## Tabulated formation energy, volume per atom and density for crystals that contain aluminium

For 8 crystals that contain aluminium, the formation energy, volume per atom and density were calculated with PET-OMat-S in UPET, and the results are collected in the following table. The column of mean atomic masses is derived from the formulae and does not depend on the calculations.

<table>
<tr><th>crystal</th><th>structure</th><th>mean atomic mass (u)</th><th>formation energy (eV/atom)</th><th>volume per atom (Å³)</th><th>density (g/cm³)</th></tr>
<tr><td>Hf4AlGeC2</td><td>P-6m2</td><td>104.7</td><td>-0.792</td><td>16.357</td><td>10.629</td></tr>
<tr><td>TaAl3</td><td>I4/mmm</td><td>65.5</td><td>-0.322</td><td>16.000</td><td>6.795</td></tr>
<tr><td>AlIn4AsN4</td><td>Imm2</td><td>61.7</td><td>-0.141</td><td>16.904</td><td>6.063</td></tr>
<tr><td>YAlN2</td><td>Pm</td><td>36.0</td><td>-1.301</td><td>12.161</td><td>4.912</td></tr>
<tr><td>AlGaInAs3</td><td>P6_3mc</td><td>72.7</td><td>-0.319</td><td>25.595</td><td>4.718</td></tr>
<tr><td>AlGa</td><td>Pm</td><td>48.4</td><td>0.038</td><td>17.585</td><td>4.566</td></tr>
<tr><td>Al6NiAg</td><td>P-6m2</td><td>41.1</td><td>-0.031</td><td>16.410</td><td>4.154</td></tr>
<tr><td>TiNbAl6</td><td>P4/mmm</td><td>37.8</td><td>-0.405</td><td>15.922</td><td>3.946</td></tr>
</table>

A tendency is seen for the volume per atom to increase with the formation energy: crystals with a higher formation energy mostly show a larger volume per atom. Comparison of Al6NiAg with AlGaInAs3 shows a departure from this pattern. The formation energy of Al6NiAg is higher (-0.031 eV/atom compared with -0.319 eV/atom), whereas its volume per atom is smaller (16.410 Å³ compared with 25.595 Å³). The crystals TaAl3 and AlGaInAs3 have nearly the same formation energy (-0.322 eV/atom and -0.319 eV/atom), yet their volumes per atom differ clearly (16.000 Å³ and 25.595 Å³). At one end of the range lies AlGaInAs3, with a volume per atom of 25.595 Å³, and at the other end lies YAlN2, with a volume per atom of 12.161 Å³.